## Calculated effective electron mass and band gap of crystals that contain magnesium

Calculations with WC in ABINIT 10.8.3 were carried out for 9 crystals that contain magnesium, and the resulting effective electron mass and band gap are tabulated below. The calculations were performed on structures previously relaxed with PBEsol.

| crystal | structure | electron mass (mₑ) | band gap (eV) |
|---|---|---|---|
| RbLiMgF4 | P4/mmm | 0.6 | 5.64 |
| K2MgH4 | I4/mmm | 0.5 | 3.40 |
| Mg3H3N | Pm-3m | 0.5 | 3.15 |
| MgSiN2 | I-42d | 0.4 | 3.40 |
| Mg3PH3 | Pm-3m | 0.3 | 2.25 |
| Mg2HfSnO6 | P4/mmm | 0.3 | 0.89 |
| Mg3AsH3 | Pm-3m | 0.3 | 1.90 |
| Mg3SbH3 | Pm-3m | 0.2 | 1.39 |
| Mg2Cd2Te3Se | Fmm2 | 0.1 | 1.32 |

A tendency can be seen in the table: where the band gap is larger, the effective electron mass is usually larger too. If Mg3SbH3 is compared with Mg2HfSnO6, the tendency is seen to be reversed. The band gap of Mg3SbH3 (1.39 eV) is larger than that of Mg2HfSnO6 (0.89 eV), whereas its effective electron mass (0.2 mₑ) is smaller than that of Mg2HfSnO6 (0.3 mₑ). The effective electron mass ranges from 0.1 mₑ for Mg2Cd2Te3Se to 0.6 mₑ for RbLiMgF4.